Density, lattice parameter a and formation energy of crystals of space group R3c

For 9 crystals of space group R3c, the density, lattice parameter a and formation energy were calculated with PBE using ABINIT 10.8.3, and the results are collected in the table below.

| crystal | density (g/cm³) | a (Å) | formation energy (eV/atom) |
|---|---|---|---|
| MgPbO3 | 7.42 | 5.459 | -1.5644 |
| ScInO3 | 5.49 | 5.458 | -2.4813 |
| GaInO3 | 6.73 | 5.325 | -1.6079 |
| MgHfO3 | 7.17 | 5.299 | -3.1422 |
| ScGaO3 | 4.94 | 5.217 | -2.6149 |
| LiTaO3 | 7.22 | 5.198 | -2.7054 |
| ScAlO3 | 3.99 | 5.100 | -3.2130 |
| AlGaO3 | 5.13 | 4.933 | -2.3699 |
| MgSiO3 | 3.87 | 4.878 | -2.5669 |

Crystals with a higher density tend, on the whole, to have a larger lattice parameter a as well. LiTaO3 and ScInO3 illustrate an exception: the density of LiTaO3 (7.22 g/cm³) is higher than that of ScInO3 (5.49 g/cm³), but the lattice parameter a of LiTaO3 (5.198 Å) is smaller than that of ScInO3 (5.458 Å). Moving down the group within the series ScAlO3 5.100 Å, ScGaO3 5.217 Å, ScInO3 5.458 Å, the lattice parameter a goes up each time. At 5.459 Å, the lattice parameter a of MgPbO3 exceeds that of every other entry, and at 4.878 Å, the lattice parameter a of MgSiO3 is below all the rest.